The table below lists lattice parameter b, shear modulus and bulk modulus for 8 crystals of space group P-1, calculated with SevenNet-l3i5+D3(BJ) in SevenNet.

| crystal | b (Å) | shear modulus (GPa) | bulk modulus (GPa) |
|---|---|---|---|
| SiGe2SnO8 | 5.322 | 129.0 | 220 |
| SiH22C16Br6N2F2 | 8.078 | 3.3 | 11 |
| Ca4HfSn3O12 | 5.724 | 81.0 | 158 |
| Al2PO5 | 5.989 | 60.5 | 110 |
| Ca4Hf3SnO12 | 5.728 | 88.0 | 160 |
| K2AgAuO4 | 5.635 | 24.9 | 54 |
| SiGeSn2O8 | 5.396 | 115.2 | 202 |
| Hf2SiSnO8 | 5.518 | 104.9 | 213 |

Crystals with a higher shear modulus mostly have a higher bulk modulus as well. Compare SiGeSn2O8 and Hf2SiSnO8: SiGeSn2O8 has the higher shear modulus (115.2 GPa, 104.9 GPa), yet its bulk modulus of 202 GPa is lower than that of Hf2SiSnO8, 213 GPa. Of the crystals, 5 contain tin. Their shear modulus averages 103.6 GPa, against 29.6 GPa for the remainder. SiGe2SnO8 has the highest shear modulus, 129.0 GPa, and SiH22C16Br6N2F2 the lowest, 3.3 GPa.